The following table gives calculated values of Debye temperature, shear modulus and minimum optical phonon frequency for 9 crystals that contain sulfur. All calculations used PET-OMat-S and were run in UPET 0.3.1.

| crystal | elastic Debye temperature (K) | shear modulus (GPa) | min. optical phonon at Γ (cm⁻¹) |
|---|---|---|---|
| Mn2TeS (R3m) | 140 | 6.5 | 31 |
| Mg5Te4S (R3m) | 198 | 12.1 | 25 |
| In2Se2S (Imm2) | 173 | 12.3 | 56 |
| Hg2Pb2Se3S (Pm) | 138 | 12.3 | 26 |
| CdHgS2 (R3m) | 192 | 17.2 | 33 |
| Al4SeS3 (Pm) | 310 | 17.7 | 70 |
| PtGeTeS (R3m) | 208 | 24.9 | 76 |
| FeMo4S8 (F-43m) | 289 | 25.1 | 105 |
| Sc2SeS (R-3m) | 390 | 42.9 | 156 |

The highest shear modulus in the table belongs to Sc2SeS, with 42.9 GPa. The lowest belongs to Mn2TeS, with 6.5 GPa. The minimum optical phonon frequency and the shear modulus tend to rise together: where the minimum optical phonon frequency is higher, the shear modulus is usually higher too. Compare Mn2TeS and Mg5Te4S: the minimum optical phonon frequency is 31 cm⁻¹ for Mn2TeS and 25 cm⁻¹ for Mg5Te4S, so Mn2TeS has the higher minimum optical phonon frequency. Its shear modulus, however, is lower: 6.5 GPa against 12.1 GPa.